We compute the formation energies of 11 crystals of four elements with PBE, using GPAW, and collect the results in the table below. We derive the mean atomic mass from each formula, independently of the calculations.

```
crystal,structure,formation energy (eV/atom),mean atomic mass (u)
La2TiFeO6,Fm-3m,-2.768,47.8
HfTiPb2O6,I4/m,-2.368,73.7
HfSnPb2O6,R3m,-1.947,80.8
Cs2PdI2F4,C2/m,-1.714,78.0
Hf2TaNbC4,P4/mmm,-0.821,84.9
SrPd2SbAs,I4mm,-0.739,99.4
Ba2Pd4Bi3P,P4mm,-0.561,135.8
TaNbWC3,P3m1,-0.371,82.3
TiCo2RuSi8,Pmm2,-0.341,41.0
MgCu2SnTe4,I-4,-0.317,97.6
In2B2AsP3,Fmm2,0.083,52.4
```

The mean atomic mass and the formation energy show no clear relation in this table. Averaged over the 3 crystals that contain oxygen, the formation energy is −2.361 eV/atom. The other crystals give a mean of −0.598 eV/atom.

In2B2AsP3 has the highest formation energy in the table (0.083 eV/atom), and La2TiFeO6 has the lowest formation energy (−2.768 eV/atom). HfSnPb2O6 and TaNbWC3 have nearly the same mean atomic mass (80.8 u and 82.3 u) but clearly different formation energy (−1.947 eV/atom and −0.371 eV/atom).

The results do not establish that every crystal here can be made, and some are known only from calculations.